This table covers 10 crystals that contain silver. The columns give mean nearest-neighbour distance and formation energy, calculated with PBE using GPAW. No calculation was needed for the mean atomic mass. The formula gives it.

```
crystal          structure  mean nearest-neighbour distance (Å)  formation energy (eV/atom)  mean atomic mass (u)
AgSiF6                 P-1                                1.774                     -2.2833                    31
Ag2As2TeSe2S3           Cm                                2.427                      0.0073                    75
Cs4AgF5               C2/m                                2.581                     -2.2702                    73
V2GaAg4Si             R-3m                                2.762                      0.3265                    79
Ca2Ag2SbAs            Pmm2                                2.815                     -0.6341                    82
Ag3Pd           Cu3Au type                                2.892                     -0.0527                   108
CdAg2          cubic Laves                                2.935                      0.0313                   109
Ag3Pb                Fm-3m                                2.998                      0.0761                   133
Ag2AuBi              F-43m                                3.023                      0.0906                   155
Sr2AgAuBi2           P-6m2                                3.091                     -0.6869                   150
```

Crystals with a higher mean atomic mass mostly have a larger mean nearest-neighbour distance as well. The tendency does not hold for Ag2As2TeSe2S3 and Cs4AgF5. Ag2As2TeSe2S3 has a higher mean atomic mass (75 u vs. 73 u). Its mean nearest-neighbour distance is nonetheless smaller (2.427 Å vs. 2.581 Å). Of all entries, Sr2AgAuBi2 has the largest mean nearest-neighbour distance (3.091 Å). AgSiF6 has the smallest (1.774 Å).

Calculations of this kind do not show whether all of these crystals can be made. Some exist only on paper.